The table below lists the density, lattice parameter a and band gap of 16 crystals of space group I-4 that contain selenium, all calculated with LDA in CP2K.

\begin{tabular}{lrrr}
\hline
crystal & density (g/cm³) & a (Å) & band gap (eV) \\
\hline
MgAlGaSe4 & 4.3 & 5.6406 & 2.135 \\
AlGaCu2Se4 & 5.3 & 5.5311 & 0.507 \\
MgAg2GeSe4 & 5.3 & 5.8760 & 0.336 \\
ZnGa2Se4 & 5.4 & 5.4535 & 1.381 \\
CuAgHgSnSe4 & 6.7 & 5.9000 & 0.000 \\
HgAl2Se4 & 5.5 & 5.6638 & 1.539 \\
MgCuAgSiSe4 & 5.0 & 5.7244 & 0.587 \\
YInAg2Se4 & 5.6 & 5.9818 & 0.894 \\
Cu2ZnSnSe4 & 5.9 & 5.6193 & 0.000 \\
ZnAl2Se4 & 4.5 & 5.4608 & 2.235 \\
ZnIn2Se4 & 5.6 & 5.6246 & 0.829 \\
ZnAlGaSe4 & 4.9 & 5.4492 & 1.844 \\
ZrSnSe4 & 5.0 & 5.6404 & 0.813 \\
GaAg2BSe4 & 6.1 & 5.7208 & 0.776 \\
In2CuAgSe4 & 5.9 & 5.8505 & 0.000 \\
GaInCu2Se4 & 5.8 & 5.6301 & 0.000 \\
\hline
\end{tabular}

Only one element differs along the series ZnAl2Se4 2.235 eV, ZnGa2Se4 1.381 eV, ZnIn2Se4 0.829 eV, each time taking the next element down the same group, and each step brings a fall in the band gap. There is a tendency here: the higher the density, the smaller the band gap. It does not hold for every pair. Compare HgAl2Se4 with MgCuAgSiSe4. Although HgAl2Se4 has the higher density of the two (5.5 g/cm³ and 5.0 g/cm³), its band gap of 1.539 eV is larger than the 0.587 eV of MgCuAgSiSe4.

Measured band gaps are usually larger than those calculated with LDA.